# Volume per atom and density of crystals that contain oxygen, calculated values

Below are 16 crystals that contain oxygen with their volume per atom and density. The values were calculated with PET-MAD-S 1.6+D3(BJ), using UPET. For completeness: the mean atomic mass is derived from the formula alone.

\begin{tabular}{lrrr}
\hline
crystal & mean atomic mass (u) & volume per atom (Å³) & density (g/cm³) \\
\hline
Bi2BrClO2 (P4mm) & 94 & 19.7 & 7.95 \\
GeO2 (P6\_222) & 35 & 16.3 & 3.55 \\
ZrMo2O8 (C2/m) & 37 & 14.6 & 4.24 \\
Ba4ZrTi3O12 (Im-3m) & 49 & 13.1 & 6.17 \\
In2O3 (C2/m) & 56 & 13.1 & 7.06 \\
ZrTiO4 (C2/m) & 34 & 12.7 & 4.41 \\
SiO2 (P3\_121) & 20 & 12.4 & 2.69 \\
YScSi2O7 (C2) & 27 & 12.1 & 3.78 \\
TeH2O3 (P1) & 30 & 10.8 & 4.54 \\
NaV2HO6 (R3) & 22 & 10.5 & 3.50 \\
ScTaO4 (P-4m2) & 48 & 10.4 & 7.70 \\
ZrHfSiGeO8 (I-4) & 42 & 10.0 & 6.89 \\
MgZn3O4 (Pm-3m) & 36 & 9.5 & 6.21 \\
MgZnO2 (R-3m) & 30 & 9.4 & 5.37 \\
Al3InO6 (R3) & 29 & 9.4 & 5.18 \\
MgSiO3 (R-3) & 20 & 8.7 & 3.85 \\
\hline
\end{tabular}

The density ranges from 2.69 g/cm³ for SiO2 to 7.95 g/cm³ for Bi2BrClO2. As a tendency, a higher mean atomic mass goes with a higher density. An exception is GeO2: its mean atomic mass is higher than that of Al3InO6 (35 u against 29 u), yet its density is lower (3.55 g/cm³ against 5.18 g/cm³). Although its atoms are heavier, GeO2 is less dense than Al3InO6, because its volume per atom is larger: 16.3 Å³ against 9.4 Å³. Density is mean atomic mass over volume per atom, so the extra room outweighs the extra mass. ZrMo2O8 is another exception. Its mean atomic mass is higher than that of MgZnO2 (37 u against 30 u), yet its density is lower (4.24 g/cm³ against 5.37 g/cm³). The volume per atom is 14.6 Å³ for ZrMo2O8 and 9.4 Å³ for MgZnO2. That difference explains why ZrMo2O8 is the less dense crystal despite its heavier atoms, since density is mean atomic mass divided by volume per atom.